## Table of minimum direct gap and maximum zone-centre phonon frequency without LO shift for crystals of space group R3c

The table lists minimum direct gap and maximum zone-centre phonon frequency without LO shift for 12 crystals of space group R3c, calculated with r2SCAN in the unnamed plane-wave code.

```
crystal  minimum direct gap (eV)  max. phonon at Γ, no LO shift (cm⁻¹)
ScAlO3                      5.38                                719.38
ScGaO3                      4.73                                664.30
LiTaO3                      4.38                                917.31
ScInO3                      3.51                                637.42
CaTiO3                      3.31                                830.95
ZrCdO3                      3.21                                749.65
ScCrO3                      2.68                                677.17
BiFeO3                      1.96                                629.78
NaNbS3                      1.32                                463.24
TaAgS3                      1.19                                460.53
KTaS3                       1.00                                490.79
GaInS3                      0.99                                355.40
```

Of all entries, ScAlO3 has the largest minimum direct gap, 5.38 eV, and GaInS3 the smallest, 0.99 eV. The data show a tendency for a higher maximum zone-centre phonon frequency without LO shift to go with a larger minimum direct gap. Compare CaTiO3 (maximum zone-centre phonon frequency without LO shift 830.95 cm⁻¹, minimum direct gap 3.31 eV) with ScGaO3 (maximum zone-centre phonon frequency without LO shift 664.30 cm⁻¹, minimum direct gap 4.73 eV). Here the crystal with the higher maximum zone-centre phonon frequency without LO shift has the smaller minimum direct gap. For ScAlO3 5.38 eV, ScGaO3 4.73 eV, ScInO3 3.51 eV, which differ only in one element taken from successive periods of the same group, each step down the group lowers the minimum direct gap. The maximum zone-centre phonon frequency without LO shift is almost equal for ScGaO3 (664.30 cm⁻¹) and ScCrO3 (677.17 cm⁻¹). The minimum direct gap, however, differs clearly: 4.73 eV against 2.68 eV.